Calculated density and mean nearest-neighbour distance of crystals that contain gallium

In the table, calculated values of the density and mean nearest-neighbour distance are given for 18 crystals that contain gallium. The calculations were performed with the unnamed plane-wave code at the r2SCAN level.

| crystal | structure | density (g/cm³) | mean nearest-neighbour distance (Å) |
|---|---|---|---|
| Al2GaInP4 | Pm | 3.5 | 2.384 |
| Al3Ga3SbAs5 | P3m1 | 4.6 | 2.468 |
| LuAl2GaO6 | R3 | 6.6 | 1.923 |
| AlGaIn2S6 | R3 | 4.3 | 2.440 |
| GaInN2 | Pmn2_1 | 6.6 | 1.991 |
| Ga2In2Sb3As | Cm | 5.5 | 2.608 |
| AlGaPN | P3m1 | 3.8 | 2.034 |
| LiGaS2 | Amm2 | 3.0 | 2.336 |
| Sc2GaInN4 | P3m1 | 4.9 | 2.050 |
| Al2GaAs3 | P3m1 | 4.2 | 2.456 |
| Al2Ga4Sb3P3 | P3m1 | 4.4 | 2.460 |
| GaInCdO4 | Imma | 6.8 | 2.055 |
| Zn4GaInO7 | P6_3/mmc | 6.1 | 1.970 |
| AlGaFe3 | R-3m | 6.4 | 2.500 |
| GaInO3 | R-3c | 7.2 | 1.994 |
| La2ZnGaNi8 | P-6m2 | 8.3 | 2.508 |
| LaGa | Cmcm | 6.2 | 2.930 |
| HfZn3Ga3 | R-3m | 7.8 | 2.751 |

The mean nearest-neighbour distance and the density appear to be unrelated within this set. Averaged over the 3 crystals that contain zinc, the density is 7.4 g/cm³. For the remaining crystals, the average is 5.2 g/cm³.